## Point defects in crystals that contain aluminium: maximum shift of a host atom, defect formation energy, outward shift of the neighbours and density of states near the Fermi level

Calculations with PBEsol in VASP gave the maximum shift of a host atom, defect formation energy, outward shift of the neighbours and density of states near the Fermi level of 10 point defects in crystals that contain aluminium, which are listed here.

```
crystal,crystal structure,defect,max. shift of a host atom (Å),defect formation energy (eV),mean outward shift of neighbours (Å),DOS within 0.4 eV of the Fermi level (states/eV per atom)
AlGa7Au4,Amm2,"Au vacancy (next to 2 Al and 6 Ga), cell of 23 atoms",0.30,1.80,-0.193,0.34
Al7Cu,C2/m,"Al vacancy (site 2 of 4), cell of 31 atoms",0.16,0.73,-0.049,0.39
MnAl2Mo3,P4mm,"Mo vacancy (next to 5 Al, 1 Mn and 8 Mo), cell of 23 atoms",0.09,2.14,-0.034,0.73
Al6CoPt3,P3m1,"Al vacancy (site 1 of 6), cell of 29 atoms",0.12,3.15,-0.030,0.43
TiAl6W,C2/m,"W-on-Al antisite (next to 8 Al, 1 Ti and 3 W), cell of 24 atoms",0.07,2.16,-0.026,0.49
Ti4AlGeC2,P-6m2,"Ge vacancy, cell of 31 atoms",0.07,2.53,-0.003,0.48
Al6Ag,C2/m,"Ag-on-Al antisite (next to 2 Ag and 10 Al), cell of 28 atoms",0.04,-0.11,0.002,0.41
AlGaPt10P2,Pmmm,"Al-on-Pt antisite (site 4 of 4), cell of 28 atoms",0.22,0.07,0.163,0.33
TiTaAlC,P-3m1,"Al-on-C antisite (next to 6 Ti), cell of 32 atoms",0.25,5.97,0.250,0.39
Al4Ga2As3N3,P3m1,"As-on-N antisite (next to 4 Al), cell of 36 atoms",0.54,1.06,0.416,0.13
```

- The largest maximum shift of a host atom in the table belongs to the As-on-N antisite in Al4Ga2As3N3, at 0.54 Å. The smallest maximum shift of a host atom belongs to the Ag-on-Al antisite in Al6Ag, at 0.04 Å.
- Across the table, the maximum shift of a host atom generally falls as the density of states near the Fermi level rises.
- The tendency does not hold for the Mo vacancy in MnAl2Mo3 and the Ag-on-Al antisite in Al6Ag. The density of states near the Fermi level of the Mo vacancy in MnAl2Mo3 is higher, 0.73 states/eV per atom against 0.41 states/eV per atom, but its maximum shift of a host atom, 0.09 Å, is larger than that of the Ag-on-Al antisite in Al6Ag, 0.04 Å.

The defect energies refer to neutral defects and to exchange of atoms with the pure elements.